Calculations with MACE-MPA-0 in MACE give the maximum zone-centre phonon frequency without LO shift and Debye temperature of the 14 crystals of four elements listed in the table below.

\begin{tabular}{lrr}
\hline
crystal & max. phonon at Γ, no LO shift (cm⁻¹) & elastic Debye temperature (K) \\
\hline
Ge3SnTeSe3 (P4/mmm) & 154 & 247.7 \\
LaInTeO (R3m) & 215 & 198.0 \\
Fe2Co3Ni2Pd (Pmm2) & 235 & 450.6 \\
AlIn2TlSb4 (P-4m2) & 275 & 175.2 \\
TiPtRu2Si4 (Pm) & 361 & 408.2 \\
ZrVSiC (P4/mmm) & 429 & 474.4 \\
Li16Ta2P8O (R-3) & 430 & 429.7 \\
ZrHfMoN3 (I4mm) & 484 & 491.3 \\
ScGaIn2O6 (P-6m2) & 603 & 473.5 \\
YSc3Ga2N6 (Cm) & 611 & 434.7 \\
HfTaNb2C4 (C2/m) & 681 & 633.5 \\
Si2GeSnO8 (Imm2) & 872 & 758.5 \\
Li2TaNbO6 (P4/m) & 873 & 599.5 \\
Si4GePbN8 (Pm) & 911 & 535.8 \\
\hline
\end{tabular}

The maximum zone-centre phonon frequency without LO shift spans a range from 154 cm⁻¹ for Ge3SnTeSe3 up to 911 cm⁻¹ for Si4GePbN8. Crystals with a higher Debye temperature tend to have a higher maximum zone-centre phonon frequency without LO shift as well, though the rule is not without exceptions.

The tendency does not hold for ZrVSiC and YSc3Ga2N6. Here the crystal with the higher Debye temperature, ZrVSiC (474.4 K against 434.7 K), has the lower maximum zone-centre phonon frequency without LO shift: 429 cm⁻¹ against 611 cm⁻¹. The same kind of exception appears when Ge3SnTeSe3 is set beside AlIn2TlSb4. Here Ge3SnTeSe3 has the higher Debye temperature (247.7 K, compared with 175.2 K), and yet its maximum zone-centre phonon frequency without LO shift is lower (154 cm⁻¹, compared with 275 cm⁻¹).